**Zinc-doped crystals: maximum gap near the Fermi level, distance to the site's neighbours and change in volume per atom**

Listed below are 10 zinc-doped crystals together with their maximum gap near the Fermi level, distance to the site's neighbours and change in volume per atom, as calculated in the unnamed code at the r2SCAN level.

| crystal | crystal structure | defect | max. gap near the Fermi level (eV) | mean distance to neighbours (Å) | change in volume (%) |
|---|---|---|---|---|---|
| Si3N4 | P31c | Zn-doped, cell of 28 atoms | 4.62 | 1.922 | 2.625 |
| MgF2 | P4_2/mnm | Zn-doped, cell of 24 atoms | 6.82 | 2.027 | 0.825 |
| Al4Bi2O9 | Pbam | Zn-doped, cell of 30 atoms | 3.17 | 2.044 | 2.109 |
| CdGeP2 | I-42d | Zn-doped, cell of 32 atoms | 1.24 | 2.354 | −0.040 |
| Y3In2N5 | R-3m | Zn-doped, cell of 30 atoms | 1.96 | 2.379 | −0.847 |
| Cd2Sn2AsP3 | C2 | Zn-doped, cell of 32 atoms | 0.60 | 2.450 | −1.449 |
| AlIn5As6 | Cm | Zn-doped, cell of 24 atoms | 0.48 | 2.466 | −2.129 |
| GaAgTe2 | I-42d | Zn-doped, cell of 32 atoms | 0.79 | 2.637 | −0.498 |
| In4CuAg3Te8 | P-4 | Zn-doped, cell of 32 atoms | 0.58 | 2.661 | −1.789 |
| RbAu | CsCl type | Zn-doped, cell of 32 atoms | 0.53 | 3.682 | 0.564 |

The maximum gap near the Fermi level and the change in volume per atom tend to rise together: a larger maximum gap near the Fermi level mostly goes with a larger change in volume per atom. The trend does not hold for Zn-doped Y3In2N5 and Zn-doped RbAu. Although the maximum gap near the Fermi level of Zn-doped Y3In2N5 is larger (1.96 eV against 0.53 eV), its change in volume per atom of −0.847 % is smaller than the 0.564 % of Zn-doped RbAu. Averaged over the 3 crystals that contain indium, the change in volume per atom is −1.588 %. For the remaining crystals it is 0.591 %. The change in volume per atom ranges from −2.129 % for Zn-doped AlIn5As6 up to 2.625 % for Zn-doped Si3N4.